Crystals of space group P4/mmm and their calculated volume per atom and density

All volume per atom and density values for the 16 crystals of space group P4/mmm below were calculated in UPET at the PET-OMat-S level.

<table>
<tr><th>crystal</th><th>volume per atom (Å³)</th><th>density (g/cm³)</th></tr>
<tr><td>LaYAl2O6</td><td>10.6</td><td>5.89</td></tr>
<tr><td>Fe7NiN2</td><td>10.9</td><td>7.30</td></tr>
<tr><td>Fe4Co3Pd</td><td>12.2</td><td>8.64</td></tr>
<tr><td>AlNi2Ge</td><td>12.3</td><td>7.32</td></tr>
<tr><td>Zn3Ni2Cu</td><td>12.3</td><td>8.46</td></tr>
<tr><td>NaNb2FeO6</td><td>12.9</td><td>4.64</td></tr>
<tr><td>NbGaPb2O6</td><td>13.1</td><td>8.51</td></tr>
<tr><td>CoPt</td><td>13.4</td><td>15.69</td></tr>
<tr><td>VW2MoSi8</td><td>13.5</td><td>7.60</td></tr>
<tr><td>Ba3HfSn2O9</td><td>14.7</td><td>7.30</td></tr>
<tr><td>Ti3Pd5</td><td>15.7</td><td>8.94</td></tr>
<tr><td>Al10Ni3Rh2</td><td>15.9</td><td>4.54</td></tr>
<tr><td>TaW</td><td>17.5</td><td>17.33</td></tr>
<tr><td>Zr3Pd5</td><td>17.8</td><td>9.38</td></tr>
<tr><td>Mg2CdPI2Cl</td><td>27.0</td><td>4.23</td></tr>
<tr><td>Ca2SnPBr3</td><td>30.0</td><td>3.72</td></tr>
</table>

Within this set, knowing the density of a crystal says little about its volume per atom. All densities here follow from the relation density = mean atomic mass / volume per atom, where a mass in u and a volume in Å³ give g/cm³ once the ratio is multiplied by 1.6605. The volume per atom ranges from 10.6 Å³ for LaYAl2O6 up to 30.0 Å³ for Ca2SnPBr3.